# Crystals that contain tungsten: elastic constant C11, Young's modulus and elastic constant C33

Below are 7 crystals that contain tungsten with their elastic constant C11, Young's modulus and elastic constant C33, calculated with PBE using SIESTA.

```
crystal           C11 (GPa)  Young's modulus (GPa)  C33 (GPa)
WMoN2 (P6_3/mmc)        608                  516.7      757.5
WO3 (P6/mmm)            378                  281.4      586.4
WMoCO (P3m1)            353                  206.1      579.8
W3P2C (R32)             403                  358.9      519.5
WSiGe (I4mm)            354                  361.4      400.6
WAs (I4_1md)            308                  211.3      245.6
LiWO3 (R-3c)            260                  224.1      244.8
```

There is a clear tendency here. Where the elastic constant C33 is higher, the elastic constant C11 is usually higher too. WO3 and W3P2C run the other way. The elastic constant C33 of WO3, at 586.4 GPa, is higher than the 519.5 GPa of W3P2C, yet the elastic constant C11 of WO3 is lower, at 378 GPa against 403 GPa.